Computed density of states near the Fermi level and Fermi velocity for crystals with the rock-salt structure

For 10 crystals with the rock-salt structure, the table gives the density of states near the Fermi level and Fermi velocity as calculated with PBE in Elk. The structures had been relaxed with PBEsol before these calculations. Mean atomic masses are obtained from the formulas alone and are not results of the calculations.

| crystal | DOS within 0.2 eV of the Fermi level (states/eV per atom) | mean atomic mass (u) | mean Fermi velocity (×10⁵ m/s) |
|---|---|---|---|
| GaP | 0.531 | 50 | 8.18 |
| ScBi | 0.195 | 127 | 6.45 |
| AlP | 0.326 | 29 | 6.54 |
| BP | 0.374 | 21 | 11.00 |
| MnS | 0.601 | 43 | 5.75 |
| ZnSe | 0.272 | 72 | 5.03 |
| AuS | 0.444 | 115 | 10.25 |
| YSe | 0.496 | 84 | 8.49 |
| LaTe | 0.696 | 133 | 6.34 |
| HfN | 0.302 | 96 | 10.93 |

Across the table, the mean atomic mass gives no clear indication of the Fermi velocity. Going down the group in BP 11.00 ×10⁵ m/s, AlP 6.54 ×10⁵ m/s, GaP 8.18 ×10⁵ m/s, with only one element replaced, the Fermi velocity shows no consistent direction. The Fermi velocity is highest for BP (11.00 ×10⁵ m/s) and lowest for ZnSe (5.03 ×10⁵ m/s).